What follows is a table of 10 crystals of two elements together with their formation energy, volume per atom and density. The values are not measured but calculated, using SevenNet-0 as implemented in SevenNet 0.13.0. Unlike the other columns, the mean atomic mass requires no calculation of this kind, since it is fixed by the formula alone.

\begin{tabular}{lrrrrr}
\hline
crystal & structure & mean atomic mass (u) & formation energy (eV/atom) & volume per atom (Å³) & density (g/cm³) \\
\hline
Co3Ir & Cmc2\_1 & 92 & 0.036 & 11.7 & 13.1 \\
Ta2O5 & Cmmm & 63 & -2.887 & 14.1 & 7.4 \\
IrRu & WC type & 147 & -0.024 & 14.3 & 17.1 \\
TiGe2 & Fddd & 64 & -0.470 & 16.2 & 6.6 \\
ScAl3 & Cu3Au type & 31 & -0.461 & 17.5 & 3.0 \\
Zr2Ta3 & R-3m & 145 & 0.124 & 19.9 & 12.1 \\
AlAs & zinc blende & 51 & -0.497 & 23.5 & 3.6 \\
Cu2O & Fd-3m & 48 & -0.245 & 25.0 & 3.2 \\
Na2Au & I4/mcm & 81 & -0.290 & 25.9 & 5.2 \\
PtBi2 & Pa-3 & 204 & -0.243 & 26.6 & 12.8 \\
\hline
\end{tabular}

Among these crystals the density is highest for IrRu, at 17.1 g/cm³, and lowest for ScAl3, at 3.0 g/cm³. The density broadly follows the mean atomic mass, so that crystals whose mean atomic mass is higher tend to have a density that is higher too. A departure from this tendency is seen for Na2Au and Ta2O5. Of the two, Na2Au has the higher mean atomic mass, 81 u compared with 63 u, whereas its density, 5.2 g/cm³, is lower than the 7.4 g/cm³ of Ta2O5. The lower density of Na2Au may seem surprising, given that its atoms are heavier than those of Ta2O5. The explanation lies wholly in the volume per atom, which is 25.9 Å³ for Na2Au and only 14.1 Å³ for Ta2O5, and density is the mean atomic mass divided by this volume.